## Calculated values of elastic constant C33 and shear modulus across crystals that contain zinc

This data set lists the elastic constant C33 and shear modulus of 12 crystals that contain zinc, all calculated with PBEsol in VASP.

| crystal | C33 (GPa) | shear modulus (GPa) |
|---|---|---|
| ZnHg3Se2S2 (P3m1) | 103.0 | 16 |
| Zn2Cd2TeSe3 (P3m1) | 99.8 | 19 |
| ZnCd2Te3 (P3m1) | 77.0 | 16 |
| MgZn2HgS4 (P3m1) | 124.9 | 22 |
| Zn2TeS (R3m) | 115.7 | 27 |
| MgZnCdTe3 (P6_3mc) | 75.3 | 15 |
| Zn3CdO4 (P3m1) | 215.1 | 31 |
| MgZn2Se3 (I-4m2) | 79.2 | 23 |
| Zn2BeSe3 (I-4m2) | 102.3 | 34 |
| Li2ZnSiS4 (I-4) | 62.5 | 21 |
| Mg3ZnO4 (P4/mmm) | 289.0 | 110 |
| Zn3Cd2Se2S3 (R3m) | 118.5 | 23 |

- Among the crystals listed, the highest shear modulus belongs to Mg3ZnO4 (110 GPa) and the lowest shear modulus to MgZnCdTe3 (15 GPa).
- In general, the elastic constant C33 follows the shear modulus: where the shear modulus is higher, the elastic constant C33 is usually higher too.
- Set against MgZn2HgS4, Zn2BeSe3 breaks the pattern: with 34 GPa its shear modulus is higher than the 22 GPa of MgZn2HgS4, but with 102.3 GPa its elastic constant C33 is lower than the 124.9 GPa of MgZn2HgS4.